# Crystals that contain selenium: band gaps

The following table covers 11 crystals that contain selenium and gives their band gaps as calculated with AM05 in ABINIT 10.8.3. These calculations use structures previously relaxed with r2SCAN. Unlike the other columns, the mean atomic mass follows from the formula rather than from the calculations.

| crystal | structure | band gap (eV) | mean atomic mass (u) |
|---|---|---|---|
| MgBeSe2 | P-4m2 | 2.8 | 47.81 |
| Be2SeS | I-42d | 2.7 | 32.26 |
| MgBe3Se4 | P-43m | 2.7 | 45.90 |
| BeSe | zinc blende | 2.6 | 43.99 |
| Zn2BeSeS2 | I-4m2 | 2.3 | 47.14 |
| Zn7SeS6 | Imm2 | 1.8 | 52.07 |
| Zn2CdSeS2 | I-4m2 | 1.3 | 64.38 |
| Cs2PbSe3 | C2/m | 1.1 | 118.32 |
| Pb3Te2Se | P-3m1 | 0.6 | 159.30 |
| GaAgSe2 | I-42d | 0.3 | 83.88 |
| ZnSe | rock salt | 0.0 | 72.18 |

In general, where the mean atomic mass is higher, the band gap is smaller. One exception is MgBeSe2 compared with BeSe. Its mean atomic mass is higher (47.81 u against 43.99 u), while its band gap is larger (2.8 eV against 2.6 eV). MgBeSe2 has the largest band gap in the table, at 2.8 eV, and ZnSe the smallest, at 0.0 eV. The mean band gap is 2.6 eV over the 5 crystals that contain beryllium and 0.8 eV over the others.